The electron affinity, ionisation energy and band gap of 13 films that contain indium are shown below. They were computed with VASP at the HSE06+D3(BJ) level. The crystal structures had been relaxed with r2SCAN before these calculations.

| crystal | crystal structure | film | electron affinity (eV) | ionisation energy (eV) | band gap (eV) |
|---|---|---|---|---|---|
| Ga2InSbAs2(11-20) | P3m1 | 6.4 Å | 4.42 | 5.31 | 0.9 |
| GaIn2Sb2As(010) | Imm2 | 19.9 Å | 4.40 | 4.91 | 0.5 |
| In3Sb2As(100) | I-4m2 | 6.8 Å | 4.23 | 4.99 | 0.8 |
| InGaZnO4(11-20) | R3m | 8.2 Å | 4.08 | 7.12 | 3.0 |
| GaIn2SbAs2(010) | Imm2 | 6.4 Å | 4.08 | 4.86 | 0.8 |
| In3AsPN(010) | Cm | 8.1 Å | 4.05 | 5.61 | 1.6 |
| InAs(10-10) | wurtzite | 7.4 Å | 3.82 | 5.28 | 1.5 |
| Al2InSb2As(010) | Cm | 8.7 Å | 3.74 | 5.30 | 1.6 |
| In2SbP(11-20) | P3m1 | 8.9 Å | 3.65 | 5.30 | 1.7 |
| AlIn2SbAs2(100) | Imm2 | 8.7 Å | 3.64 | 5.26 | 1.6 |
| In3P2N(11-20) | P3m1 | 3.9 Å | 3.46 | 6.01 | 2.5 |
| Al2GaIn2P5(11-20) | R3m | 4.0 Å | 3.40 | 6.18 | 2.8 |
| Ga3In2As4P(11-20) | R3m | 4.1 Å | 3.35 | 5.68 | 2.3 |

The smallest band gap is found for GaIn2Sb2As(010), with 0.5 eV. The largest is found for InGaZnO4(11-20), with 3.0 eV. The table shows a tendency. The larger the band gap, the higher the ionisation energy, in most cases. AlIn2SbAs2(100) goes against this tendency when set beside Ga2InSbAs2(11-20). Its band gap is larger (1.6 eV against 0.9 eV). Its ionisation energy is lower (5.26 eV against 5.31 eV). The 9 crystals that contain arsenic have a mean band gap of 1.3 eV. The others have a mean of 2.5 eV.